Runs in VASP with MS2 gave the effective electron mass and band gap of the 7 crystals that contain strontium listed in the table. Before these runs, the structures had been relaxed using PBEsol.

| crystal | structure | electron mass (mₑ) | band gap (eV) |
|---|---|---|---|
| Sr3HfTiO7 | I4mm | 0.7 | 2.222 |
| SrSnF4 | R-3m | 0.6 | 3.507 |
| BaSrZr2O6 | P4/mmm | 0.5 | 3.578 |
| BaSrHf2O6 | Fm-3m | 0.5 | 3.870 |
| BaSrTi2O6 | P4mm | 0.6 | 2.225 |
| Sr2HfTiO6 | P4/mmm | 0.6 | 2.810 |
| Sr2NbBiO6 | Pmm2 | 1.8 | 1.426 |

Of the crystals in the table, BaSrHf2O6 had the largest band gap (3.870 eV) and Sr2NbBiO6 the smallest band gap (1.426 eV). The table showed a tendency for the effective electron mass to be smaller in crystals whose band gap was larger.